# Calculated band gaps of crystals of 5 elements

For 13 crystals of 5 elements, the table gives the band gaps, as calculated with PBE+D3 in GPAW. The geometries used here come from a relaxation with PBE. The mean atomic mass follows directly from the formula and was not calculated.

| crystal | structure | band gap (eV) | mean atomic mass (u) |
|---|---|---|---|
| Al2Ga3Sb3AsP | Cm | 0.24 | 73 |
| SiGeSn2C2N8 | Pm | 0.95 | 34 |
| MgZnCdHgTe4 | I-4 | 0.72 | 114 |
| Al2Ga3SbAs3P | Cm | 0.50 | 64 |
| AlGaIn2As2P2 | Pm | 0.47 | 67 |
| AlGa3In2As3P3 | P1 | 0.74 | 65 |
| Al4GaInAs4P2 | Pmm2 | 1.35 | 55 |
| Ba4Zn2Bi2AsP | Cm | 0.36 | 120 |
| Si2GeSn2CN8 | Pm | 1.05 | 35 |
| Al2Ga2InAs2P3 | Cm | 1.27 | 55 |
| GaIn5SbAs4P | Pm | 0.00 | 91 |
| In2Cu2TeSe2S | C2 | 0.00 | 84 |
| AlGa3In2As5P | P1 | 0.33 | 73 |

Crystals with a larger band gap mostly have a lower mean atomic mass. This does not hold for MgZnCdHgTe4 and Al2Ga3Sb3AsP. The band gap of MgZnCdHgTe4, 0.72 eV, exceeds the 0.24 eV of Al2Ga3Sb3AsP, but the mean atomic mass of MgZnCdHgTe4 is higher: 114 u against 73 u. Another exception follows from the values. Band gap: Ba4Zn2Bi2AsP 0.36 eV, In2Cu2TeSe2S 0.00 eV. Mean atomic mass: Ba4Zn2Bi2AsP 120 u, In2Cu2TeSe2S 84 u. Thus Ba4Zn2Bi2AsP has the larger band gap of the two, while its mean atomic mass is higher. The 3 crystals that contain antimony have a mean band gap of 0.25 eV, the others one of 0.72 eV.

It remains open from these calculations whether all of these crystals can be made. Some of them are known only on paper.